Calculated density of states near the Fermi level, outward shift of the neighbours and maximum shift of a host atom are tabulated for 7 point defects in crystals that contain lutetium. Calculations were done with r2SCAN in VASP.

| crystal | crystal structure | defect | DOS within 0.4 eV of the Fermi level (states/eV per atom) | mean outward shift of neighbours (Å) | max. shift of a host atom (Å) |
|---|---|---|---|---|---|
| LuInAu2 | Heusler | In vacancy, cell of 31 atoms | 0.4 | -0.154 | 0.154 |
| Lu2Pd2Pb | P4/mbm | Lu vacancy, cell of 29 atoms | 0.5 | -0.040 | 0.141 |
| LuZnCuAs2 | P3m1 | Zn vacancy, cell of 29 atoms | 0.2 | -0.073 | 0.126 |
| LuMg | CsCl type | Mg vacancy, cell of 31 atoms | 0.9 | -0.060 | 0.072 |
| LuGa3 | Cu3Au type | Ga-on-Lu antisite, cell of 32 atoms | 0.3 | -0.062 | 0.062 |
| LuH2 | fluorite | Lu vacancy, cell of 23 atoms | 0.2 | 0.178 | 0.178 |
| LuAl2 | cubic Laves | Al vacancy, cell of 23 atoms | 0.5 | -0.050 | 0.051 |

No consistent trend links the maximum shift of a host atom to the outward shift of the neighbours across these crystals. The Lu vacancy in LuH2 has the largest outward shift of the neighbours in the table, at 0.178 Å. The In vacancy in LuInAu2 has the smallest, at -0.154 Å.